**Table of densities of states near the Fermi level for crystals that contain zinc**

For 10 crystals that contain zinc, the densities of states near the Fermi level were calculated in VASP with r2SCAN, and the table collects the results. All structures had first been relaxed with rev-vdW-DF2. The mean atomic mass followed directly from the chemical formula.

```
crystal	structure	mean atomic mass (u)	DOS within 0.2 eV of the Fermi level (states/eV per atom)
ZnSiN2	P-6m2	30	0.38
ZnNiN2Cl2	Amm2	37	0.40
ZnGeSeS	P-6m2	62	0.26
ZnCuSn2O4	P4mm	54	0.26
ZnCu2WO4	P4/mmm	55	0.49
ZnSnN2	P-6m2	53	0.19
ZnCu2SnO4	I4mm	47	0.26
Zn3CrTl2Se4	P-4m2	97	0.32
Mg2ZnCdO4	P4mm	36	0.02
ZnGeN2	P-6m2	42	0.38
```

The values showed no evident connection between mean atomic mass and density of states near the Fermi level. Of all entries, the density of states near the Fermi level was highest for ZnCu2WO4 (0.49 states/eV per atom) and lowest for Mg2ZnCdO4 (0.02 states/eV per atom).